The table below gives the calculated net spin moments per atom of 9 crystals of four elements, obtained with PBE+U in VASP 6.6.1. The crystal structures had been relaxed beforehand with r2SCAN. The mean atomic mass follows from the formula alone and needs no calculation.

| crystal | mean atomic mass (u) | net moment per atom (μB) |
|---|---|---|
| MnGaTe2I (P2/m) | 101.35 | 0.000 |
| MnGaS2I (P2/m) | 63.14 | 0.000 |
| MnGaSe2I (P2/m) | 81.90 | 0.000 |
| La2Mn2Se2O3 (I4/mmm) | 65.96 | 0.000 |
| CuPb2TeO6 (I4/m) | 70.15 | 0.100 |
| Sr2NiTeO6 (I4/m) | 45.75 | 0.200 |
| Rb2NaCoF6 (Fm-3m) | 36.68 | 0.400 |
| La2FeBiO6 (R-3) | 63.86 | 0.500 |
| BaSrMn2O6 (P-3m1) | 43.08 | 0.600 |

In most cases a crystal with a larger net spin moment per atom has a lower mean atomic mass. The tendency does not hold for CuPb2TeO6 against MnGaS2I: the net spin moment per atom is larger for CuPb2TeO6 (0.100 μB against 0.000 μB), whereas its mean atomic mass is higher (70.15 u against 63.14 u). A second case of this kind involves La2FeBiO6 and Sr2NiTeO6: with a net spin moment per atom of 0.500 μB against 0.200 μB, La2FeBiO6 has the larger net spin moment per atom of the two, but a mean atomic mass of 63.86 u, which is higher than the 45.75 u found for Sr2NiTeO6. The 3 crystals that contain gallium have a mean net spin moment per atom of 0.000 μB, against 0.300 μB for the rest.